Calculated band gaps for crystals of three elements

This table holds calculated band gaps for 9 crystals of three elements. The calculations used HSE06 and were run in the unnamed code. For the structures, I used the result of a relaxation with rVV10 done before these runs. I did not calculate the mean atomic mass. It comes directly from the chemical formula.

```
crystal,structure,band gap (eV),mean atomic mass (u)
Al2NCl,P3m1,0.000,26
ZnPbO2,Pmma,2.069,76
ZrPtS4,P2/m,1.263,69
Sc4GeTe7,P-3m1,1.238,95
CdSnO2,P4mm,0.813,66
GeSnS2,Pmn2_1,1.399,64
Sc2TeSe2,R-3m,1.799,75
BSbN2,C2/m,0.620,40
AlBN2,C2/m,4.130,16
```

Knowing the mean atomic mass of a crystal in this set says little about its band gap. In this set, AlBN2 has the largest band gap and Al2NCl the smallest band gap, with values of 4.130 eV and 0.000 eV.